We calculated the minimum direct gaps of 16 crystals of three elements with r2SCAN as implemented in VASP, and the table that follows reports the values obtained. All calculations start from crystal structures that had been relaxed beforehand with PBE+D3(BJ). The column giving the mean atomic mass is determined by the formula of each crystal rather than by the calculations.

| crystal | mean atomic mass (u) | minimum direct gap (eV) |
|---|---|---|
| AlB5N6 (P-62m) | 13.8 | 4.44 |
| ZrMo2O8 (P-3m1) | 37.4 | 3.61 |
| AsHO3 (R-3) | 24.8 | 3.40 |
| AlBN2 (P-6m2) | 16.5 | 2.90 |
| VOF3 (Pnc2) | 24.8 | 2.44 |
| TaVO5 (P2_1/m) | 44.6 | 2.40 |
| MgSn3O4 (I4mm) | 55.6 | 2.15 |
| WSeS (P6_3mc) | 98.3 | 1.85 |
| WTeS (P6_3mc) | 114.5 | 1.64 |
| W3MoS8 (P-6m2) | 75.3 | 1.60 |
| W3MoS8 (Pmm2) | 75.3 | 1.58 |
| WMo3S8 (Pm) | 60.7 | 1.31 |
| CdSnS3 (R-3) | 65.5 | 1.27 |
| BiSbS3 (R3m) | 85.4 | 0.58 |
| BiSbSe3 (Cm) | 113.5 | 0.46 |
| BiSbTe3 (R3m) | 142.7 | 0.24 |

As a rule, though not without exceptions, the crystals with a higher mean atomic mass are those with a smaller minimum direct gap. An exception to the trend appears when WSeS is compared with WMo3S8. The mean atomic mass of WSeS, 98.3 u, is higher than that of WMo3S8, 60.7 u, and still its minimum direct gap is larger, 1.85 eV against 1.31 eV.

In the results for WTeS and CdSnS3, the expected ordering is broken once more, as the minimum direct gap of WTeS, 1.64 eV, is larger than the 1.27 eV of CdSnS3, even though WTeS has the higher mean atomic mass, with 114.5 u compared with 65.5 u. The minimum direct gap spans a range from 0.24 eV for BiSbTe3 up to 4.44 eV for AlB5N6. The mean minimum direct gap amounts to 0.43 eV among the 3 crystals that contain bismuth and to 2.35 eV among the remaining ones.